# Calculated mean nearest-neighbour distance, band gap, elastic constant C13 and elastic constant C11 of crystals that contain tellurium

Using PBEsol in the unnamed plane-wave code, mean nearest-neighbour distance, band gap, elastic constant C13 and elastic constant C11 were calculated for 12 crystals that contain tellurium, and the table gives the results. With PBEsol, calculated band gaps usually come out smaller than measured values.

```
crystal                mean nearest-neighbour distance (Å)  band gap (eV)  C13 (GPa)  C11 (GPa)
GaBiTeO6 (P312)                                      1.996           2.22      94.65        263
Al3CuP2Te2 (P-4m2)                                   2.443           0.52      56.39        124
GaCuTe2 (I-42d)                                      2.566           0.34      44.57         80
Al2TeC (R3m)                                         2.142           0.00      34.99        134
Zn2TeS (P3m1)                                        2.400           0.24      34.82         97
Mg2ZnHgTe4 (I-42m)                                   2.696           1.01      34.23         52
Cr2Te3 (R-3)                                         2.683           0.00      33.32         92
Cd5HgTe6 (P3m1)                                      2.811           0.28      27.50         61
Mg4ZnCd3Te8 (R3m)                                    2.742           1.26      26.54         62
ZrSn3Te8 (R-3m)                                      2.917           0.00      24.84         40
GaInCdTe4 (I-4)                                      2.687           0.93      21.64         43
Sn2Pb2TeSe2S (P4/mmm)                                2.965           0.00      10.95         88
```

The elastic constant C13 is highest for GaBiTeO6 (94.65 GPa) and lowest for Sn2Pb2TeSe2S (10.95 GPa). A tendency is clear: where the elastic constant C13 is higher, the mean nearest-neighbour distance is mostly smaller.

Against the trend, the mean nearest-neighbour distance of Cd5HgTe6 (2.811 Å) is larger than that of GaInCdTe4 (2.687 Å), even though the elastic constant C13 of Cd5HgTe6 is higher, 27.50 GPa against 21.64 GPa. Al3CuP2Te2 and Al2TeC also go against the tendency. The elastic constant C13 of Al3CuP2Te2 is higher, 56.39 GPa compared with 34.99 GPa, but the mean nearest-neighbour distance of Al3CuP2Te2 is larger, 2.443 Å compared with 2.142 Å. A mean elastic constant C13 of 53.62 GPa belongs to the 3 crystals that contain gallium. For the remaining crystals it is 31.51 GPa.